Table of densities of states near the Fermi level for 9 crystals of space group P-3m1 that contain nitrogen. The calculations were done in VASP with MS2. Before these calculations, all structures had been relaxed with PBEsol. The mean atomic mass is not a calculated result. It follows directly from the formula.

| crystal | DOS within 0.2 eV of the Fermi level (states/eV per atom) | mean atomic mass (u) |
|---|---|---|
| Hf4Al2CN | 0.32 | 99 |
| ZrWN2 | 0.27 | 76 |
| HfNb2N3 | 0.42 | 68 |
| Al2Mo4CN | 0.82 | 58 |
| ZrMoN2 | 0.29 | 54 |
| ZrNb2N3 | 0.42 | 53 |
| TiNb2N3 | 0.41 | 46 |
| ZrCrN2 | 0.23 | 43 |
| ZrTiN2 | 0.38 | 42 |

Knowing the mean atomic mass here doesn't tell you much about the density of states near the Fermi level. The density of states near the Fermi level runs from 0.23 states/eV per atom for ZrCrN2 up to 0.82 states/eV per atom for Al2Mo4CN. The 5 crystals that contain zirconium have a mean density of states near the Fermi level of 0.32 states/eV per atom. For the others the mean is 0.49 states/eV per atom.